**Lattice parameter a, formation energy and lattice parameter b calculated for crystals of space group Fddd**

For each of 6 crystals of space group Fddd, the following table gives the lattice parameter a, formation energy and lattice parameter b as calculated with RPBE in SIESTA.

<table>
<tr><th>crystal</th><th>a (Å)</th><th>formation energy (eV/atom)</th><th>b (Å)</th></tr>
<tr><td>BaC8</td><td>5.0577</td><td>-0.160</td><td>8.7638</td></tr>
<tr><td>NaC8</td><td>5.0460</td><td>-0.072</td><td>8.7409</td></tr>
<tr><td>KC8</td><td>5.0454</td><td>-0.127</td><td>8.7395</td></tr>
<tr><td>RbC8</td><td>5.0433</td><td>-0.134</td><td>8.7358</td></tr>
<tr><td>CsC8</td><td>5.0414</td><td>-0.161</td><td>8.7322</td></tr>
<tr><td>Al2Co</td><td>4.7437</td><td>-0.395</td><td>8.7984</td></tr>
</table>

The smallest lattice parameter a is found for Al2Co (4.7437 Å), the largest lattice parameter a for BaC8 (5.0577 Å). Crystals with a larger lattice parameter a tend to have a higher formation energy as well.

Compared with KC8, BaC8 has a larger lattice parameter a (5.0577 Å vs. 5.0454 Å) and still a lower formation energy (-0.160 eV/atom vs. -0.127 eV/atom), contrary to the trend. Each step down the group in NaC8 5.0460 Å, KC8 5.0454 Å, RbC8 5.0433 Å, CsC8 5.0414 Å is accompanied by a decrease in the lattice parameter a.